Calculations with PBEsol in SIESTA were carried out for 6 crystals of two elements. The table gives the resulting net spin moment per atom and density of states near the Fermi level. The mean atomic mass listed in the table is not a calculated result. It follows directly from the chemical formula.

<table>
<tr><th>crystal</th><th>structure</th><th>mean atomic mass (u)</th><th>net moment per atom (μB)</th><th>DOS within 0.2 eV of the Fermi level (states/eV per atom)</th></tr>
<tr><td>CoO</td><td>P4_2/mmc</td><td>37.47</td><td>0.3</td><td>1.16</td></tr>
<tr><td>Mn3Ge</td><td>Cu3Au type</td><td>59.36</td><td>1.3</td><td>1.16</td></tr>
<tr><td>Fe7Ru</td><td>Im-3m</td><td>61.50</td><td>2.1</td><td>0.95</td></tr>
<tr><td>Fe3Pd</td><td>Fm-3m</td><td>68.49</td><td>2.2</td><td>0.94</td></tr>
<tr><td>Co2N3</td><td>P-3m1</td><td>31.98</td><td>0.2</td><td>0.84</td></tr>
<tr><td>CoGe</td><td>CsCl type</td><td>65.78</td><td>0.3</td><td>0.83</td></tr>
</table>

The net spin moment per atom ranges from 0.2 μB for Co2N3 to 2.2 μB for Fe3Pd. There is a general tendency for the mean atomic mass to be higher in crystals whose net spin moment per atom is larger. Comparing Mn3Ge with CoGe gives a counterexample. The net spin moment per atom is larger for Mn3Ge (1.3 μB against 0.3 μB), while the mean atomic mass is lower (59.36 u against 65.78 u). For the 3 entries that contain cobalt, the net spin moment per atom averages 0.3 μB. The remaining entries average 1.9 μB.